The table below listed the minimum optical phonon frequency, formation energy, maximum zone-centre phonon frequency without LO shift and mean nearest-neighbour distance of 7 crystals of three elements, all calculated with r2SCAN in VASP 6.6.1.

| crystal | structure | min. optical phonon at Γ (cm⁻¹) | formation energy (eV/atom) | max. phonon at Γ, no LO shift (cm⁻¹) | mean nearest-neighbour distance (Å) |
|---|---|---|---|---|---|
| TiNbRu2 | Heusler | 183.7 | −0.542 | 216.6 | 2.6985 |
| GaAlP2 | P-4m2 | 133.7 | −0.631 | 439.7 | 2.3651 |
| ThPdSn | half-Heusler | 127.9 | −0.967 | 137.7 | 2.9365 |
| Ca3GeO | Pm-3m | 96.4 | −1.745 | 357.7 | 2.5534 |
| MgHgS2 | R-3m | 82.2 | −0.884 | 388.8 | 2.3920 |
| Mg2AuAs | Heusler | 46.9 | −0.457 | 220.4 | 2.8847 |
| CaPdTe | I4_1md | 34.4 | −1.145 | 197.3 | 2.8186 |

The largest mean nearest-neighbour distance in the table belonged to ThPdSn, at 2.9365 Å, while GaAlP2 had the smallest mean nearest-neighbour distance, at 2.3651 Å. When the crystals were compared by maximum zone-centre phonon frequency without LO shift and by mean nearest-neighbour distance, a higher maximum zone-centre phonon frequency without LO shift was mostly matched by a smaller mean nearest-neighbour distance. This did not hold for Mg2AuAs and TiNbRu2. Although the maximum zone-centre phonon frequency without LO shift was higher for Mg2AuAs (220.4 cm⁻¹) than for TiNbRu2 (216.6 cm⁻¹), the mean nearest-neighbour distance of Mg2AuAs (2.8847 Å) was larger than that of TiNbRu2 (2.6985 Å).